**Point defects in crystals that contain aluminium and their calculated defect formation energy and maximum gap near the Fermi level**

The table below contains 9 point defects in crystals that contain aluminium, together with their defect formation energy and maximum gap near the Fermi level as calculated in GPAW 26.7.0 with PBEsol.

```
crystal     crystal structure                                             defect  defect formation energy (eV)  max. gap near the Fermi level (eV)
AlIn3P4                 P-4m2   P-on-In antisite (site 1 of 2), cell of 32 atoms                           2.3                                0.33
AlInAs2                 P-4m2                       Al vacancy, cell of 31 atoms                           3.9                                0.54
Al3AsP2                  P3m1                   H interstitial, cell of 25 atoms                           1.8                                0.67
GaAlAs2                    Cm                   H interstitial, cell of 33 atoms                           1.6                                0.83
ScAl2In3N6               P3m1          N vacancy (site 2 of 6), cell of 35 atoms                           2.1                                0.84
InAlN2                   P3m1                In-on-Al antisite, cell of 36 atoms                           2.5                                0.87
Al5InAs6                 P3m1  In-on-Al antisite (site 4 of 5), cell of 48 atoms                           0.5                                0.92
Al5GaAs6                 Pmm2  Ga-on-Al antisite (site 3 of 3), cell of 24 atoms                           0.3                                1.31
Al2O3                    C2/m          O vacancy (site 2 of 3), cell of 29 atoms                           1.1                                3.58
```

Among these crystals, the defect formation energy of the Al vacancy in AlInAs2 is the highest, at 3.9 eV. That of the Ga-on-Al antisite in Al5GaAs6 is the lowest, at 0.3 eV. On the whole, a larger maximum gap near the Fermi level goes together with a lower defect formation energy in this table.

One exception concerns the In-on-Al antisite in InAlN2 and the H interstitial in Al3AsP2. The maximum gap near the Fermi level is larger for the In-on-Al antisite in InAlN2 (0.87 eV) than for the H interstitial in Al3AsP2 (0.67 eV), while the defect formation energy of the In-on-Al antisite in InAlN2, at 2.5 eV, is higher than that of the H interstitial in Al3AsP2, at 1.8 eV. The mean defect formation energy is 2.3 eV for the 5 crystals that contain indium and 1.2 eV for the others. The defects are neutral, and their energies refer to atoms exchanged with the pure elements.